GPAW 26.7.0 was used with r2SCAN to calculate the band gap and effective electron mass of the 12 crystals that contain zinc tabulated below. The calculations use structures previously relaxed with a different method, PBEsol. Mean atomic mass depends only on the formula, so it is listed as given rather than computed.

```
crystal             band gap (eV)  electron mass (mₑ)  mean atomic mass (u)
Na2Zn2SiSe (P4mm)             0.6                0.14                  47.3
ZnCd3Te2Se2 (Pm)              0.9                0.11                 102.0
MgZn2TeS2 (P3m1)              1.0                0.20                  57.8
Mg3Zn2CdTe6 (P3m1)            1.7                0.15                  90.1
ZnCu2SiS4 (I-4)               2.1                0.25                  43.6
Zn4SeS3 (P3m1)                2.2                0.18                  54.6
MgZnSe2 (P3m1)                2.3                0.16                  61.9
ZnSiN2 (R-3m)                 2.9                0.42                  30.4
MgZnGeSnO6 (R3)               3.1                0.28                  37.7
MgZnGe2O6 (R3)                3.7                0.30                  33.1
ZnAl4CdO8 (F-43m)             3.9                0.35                  29.6
MgZnSi2O6 (R3)                5.4                0.40                  24.2
```

- Sorting the table by effective electron mass shows that the mean atomic mass is mostly lower where the effective electron mass is larger, though not in every case.
- The trend does not hold for MgZn2TeS2 and Na2Zn2SiSe. Although MgZn2TeS2 has the larger effective electron mass of the two (0.20 mₑ versus 0.14 mₑ), its mean atomic mass of 57.8 u is higher than that of Na2Zn2SiSe (47.3 u).
- Of the crystals listed, ZnCd3Te2Se2 has the smallest effective electron mass (0.11 mₑ) and ZnSiN2 the largest (0.42 mₑ).
- The 4 crystals that contain selenium have a mean effective electron mass of 0.15 mₑ. For the remaining entries the mean is 0.29 mₑ.